### Values of net spin moments per atom in crystals of three elements

The table covers 7 crystals of three elements. Their net spin moments per atom were obtained from calculations with PBE in Elk 10.4.9. Structure relaxation was done separately, with PBEsol, before these calculations. Mean atomic masses are taken from the chemical formula, not calculated.

```
crystal               mean atomic mass (u)  net moment per atom (μB)
EuIn2Ge2 (P4mm)                      105.4                      1.38
EuIn2Si2 (P4mm)                       87.6                      1.37
MnCdSe2 (P3m1)                        81.3                      1.25
VNiSi (half-Heusler)                  45.9                      0.29
ZnCuO2 (R-3m)                         40.2                      0.25
Y2CoAg (P4/mmm)                       86.2                      0.13
CeAuSb2 (P4/nmm)                     145.2                      0.13
```

EuIn2Si2 and Y2CoAg are close in mean atomic mass, at 87.6 u and 86.2 u, yet their net spin moment per atom differs markedly, 1.37 μB for EuIn2Si2 and 0.13 μB for Y2CoAg. The net spin moment per atom does not follow the mean atomic mass in any clear way.